### Table: maximum shift of a host atom, maximum gap near the Fermi level and defect formation energy of point defects in crystals that contain barium

Each row of the table is one of 16 point defects in crystals that contain barium. The columns hold maximum shift of a host atom, maximum gap near the Fermi level and defect formation energy, and these were computed in VASP with PBE.

| crystal | crystal structure | defect | max. shift of a host atom (Å) | max. gap near the Fermi level (eV) | defect formation energy (eV) |
|---|---|---|---|---|---|
| BaSrHf2O6 | P4/mmm | Li interstitial, cell of 31 atoms | 0.387 | 3.603 | 2.53 |
| Ba2LaNbO6 | C2/m | O interstitial, cell of 31 atoms | 0.842 | 3.047 | 0.54 |
| BaZrO3 | cubic perovskite | Ba-on-Zr antisite, cell of 40 atoms | 0.532 | 3.005 | 10.02 |
| BaCuB2O5 | C2 | O vacancy (site 1 of 3), cell of 26 atoms | 0.671 | 2.312 | 5.33 |
| Ba2ScTaO6 | P4/mmm | Sc-on-Ba antisite, cell of 30 atoms | 0.384 | 2.237 | 0.55 |
| Ba6SiGeO10 | I-42m | O vacancy (next to 1 Si), cell of 35 atoms | 0.121 | 2.143 | 5.67 |
| BaCaTi2O6 | Amm2 | Ti vacancy, cell of 29 atoms | 1.514 | 1.847 | 11.48 |
| Ba2Ta2O7 | Imma | Cu interstitial, cell of 45 atoms | 0.403 | 1.571 | 3.52 |
| Ba2HfO4 | I4/mmm | Cu interstitial, cell of 36 atoms | 0.497 | 1.452 | 4.41 |
| BaPt2S3 | P4_12_12 | Ba vacancy, cell of 23 atoms | 0.294 | 0.911 | 5.16 |
| Ba2TiO4 | I4/mmm | H interstitial, cell of 36 atoms | 0.050 | 0.844 | 2.39 |
| BaSn2PbO6 | Amm2 | Pb-on-Sn antisite, cell of 30 atoms | 0.280 | 0.651 | 2.67 |
| BaAl4PbTe8 | P422 | Al vacancy (site 2 of 2), cell of 27 atoms | 0.705 | 0.636 | 2.91 |
| BaFe2S4 | I4/m | Ba interstitial, cell of 29 atoms | 1.180 | 0.497 | -1.01 |
| BaSrCd4As4 | P-3m1 | Ba-on-Cd antisite (site 1 of 2), cell of 30 atoms | 0.250 | 0.286 | -0.31 |
| Ba2TiPbO6 | P4mm | O interstitial, cell of 31 atoms | 0.835 | 0.269 | 1.02 |

The Ti vacancy in BaCaTi2O6 has the largest maximum shift of a host atom in the table, 1.514 Å. At the other end, the H interstitial in Ba2TiO4 has the smallest maximum shift of a host atom, 0.050 Å. The maximum gap near the Fermi level and the maximum shift of a host atom show no clear relation in this table.

The defects are neutral. Their energies are for atoms exchanged with the pure elements.